Here 11 point defects in crystals that contain carbon are set side by side by their maximum gap near the Fermi level and substitution energy. Every value was computed with r2SCAN using GPAW 26.7.0.

| crystal | crystal structure | defect | max. gap near the Fermi level (eV) | substitution energy (eV) |
|---|---|---|---|---|
| GeSiC2 | P-4m2 | B-doped, cell of 32 atoms | 1.413 | 2.08 |
| C | Ia-3 | B-doped, cell of 32 atoms | 2.337 | 1.48 |
| Si4SnC5 | Cm | Ge-doped, cell of 30 atoms | 1.432 | 1.27 |
| TiSiC2 | R3m | P-doped, cell of 28 atoms | 1.204 | 1.10 |
| SiSn5C6 | P31m | B-doped, cell of 36 atoms | 1.523 | 0.78 |
| Si7Ge6C | R3 | Al-doped, cell of 28 atoms | 0.648 | 0.71 |
| GeC | R3m | Al-doped, cell of 30 atoms | 2.224 | 0.08 |
| SiC | zinc blende | N-doped, cell of 54 atoms | 1.709 | −0.34 |
| CaC2 | C2/c | N-doped, cell of 24 atoms | 1.974 | −1.20 |
| Y3C2I | P-3m1 | N-doped, cell of 24 atoms | 0.610 | −2.44 |
| GeC7 | P-43m | B-doped, cell of 64 atoms | 2.745 | −4.46 |

At one end of the range stands B-doped GeC7, whose maximum gap near the Fermi level of 2.745 eV is the largest here. At the other end is N-doped Y3C2I, with 0.610 eV. The maximum gap near the Fermi level and the substitution energy show no clear connection in this table. Averaged over the 6 crystals that contain silicon, the maximum gap near the Fermi level comes to 1.321 eV. The remaining crystals average 1.978 eV. All defects are taken as neutral, with energies given for atoms exchanged with the pure elements.